## Electron affinity and band gap calculated for films with (001) faces that contain oxygen

We calculated the electron affinity and band gap of 11 films with (001) faces that contain oxygen with PBE in SIESTA. The table gives the values. Structural relaxation had been carried out earlier with PBEsol, and the relaxed structures were used as given.

```
crystal         crystal structure    film  electron affinity (eV)  band gap (eV)
SiO2(001)                  rutile   6.7 Å                     4.6          2.220
KAgSiO3(001)                 C2/c   7.5 Å                     2.6          2.391
MgGeO3(001)                  C2/c  10.2 Å                     3.6          2.599
MgTa2O6(001)             P4_2/mnm  13.8 Å                     4.6          2.671
TiGeO4(001)               P-42_1m   5.9 Å                     4.9          2.798
BaLa2ZrO6(001)             P2_1/c   6.0 Å                     1.3          3.015
LaScO3(001)                  Pnma   5.6 Å                     1.9          3.467
SrZrO3(001)                  Pnma   8.6 Å                     1.9          3.535
AlHO2(001)                   Pa-3   7.1 Å                     2.8          4.133
La2SO6(001)                  C2/c   4.0 Å                     0.3          4.784
KClO4(001)                   Pnma   3.6 Å                     1.1          5.937
```

The electron affinity and the band gap mostly ran in opposite directions: crystals with a larger electron affinity generally showed a smaller band gap. TiGeO4(001) did not follow this tendency. Its electron affinity was larger than that of KAgSiO3(001) (4.9 eV against 2.6 eV), yet its band gap was larger, at 2.798 eV against 2.391 eV.